# Worked example with crystals of space group P3m1 and their elastic constant C33, elastic constant C12 and elastic constant C13

In this example we computed the elastic constant C33, elastic constant C12 and elastic constant C13 of 15 crystals of space group P3m1. Every calculation used SevenNet-0 and was run in SevenNet 0.13.0.

| crystal | C33 (GPa) | C12 (GPa) | C13 (GPa) |
|---|---|---|---|
| WMoN2 | 625.0 | 222.68 | 225.61 |
| Zr4Hf2CN5 | 369.4 | 183.45 | 198.20 |
| ZrHfSnO6 | 235.9 | 136.26 | 181.26 |
| TaWCN | 559.2 | 284.86 | 175.67 |
| NiCuRh | 319.9 | 159.65 | 125.29 |
| InCoNi | 201.3 | 136.67 | 110.88 |
| CoCuSbP | 162.0 | 103.40 | 92.07 |
| ZrHfTiPb3O9 | 181.2 | 110.67 | 68.21 |
| Ni2SeS | 139.3 | 73.05 | 66.02 |
| ZnInNiP | 64.5 | 54.22 | 45.06 |
| ZnBeS2 | 154.6 | 54.05 | 44.04 |
| SiGe11 | 90.6 | 35.40 | 37.44 |
| ScGaInAs3 | 85.9 | 40.03 | 35.75 |
| Li3LaAsP | 108.1 | 35.47 | 31.60 |
| YAlO3 | 33.7 | 95.64 | 27.64 |

The elastic constant C33 was highest for WMoN2 at 625.0 GPa and lowest for YAlO3 at 33.7 GPa. When we sorted the crystals by elastic constant C13, the elastic constant C33 mostly rose along with it: where the elastic constant C13 was higher, the elastic constant C33 was usually higher too. The trend breaks for ZnInNiP and Li3LaAsP. Although the elastic constant C13 of ZnInNiP is higher (45.06 GPa, compared with 31.60 GPa for Li3LaAsP), the elastic constant C33 of ZnInNiP is lower (64.5 GPa, compared with 108.1 GPa). We split the table into two groups. The 3 crystals that contain nitrogen had a mean elastic constant C33 of 517.9 GPa, and the rest had a mean of 148.1 GPa.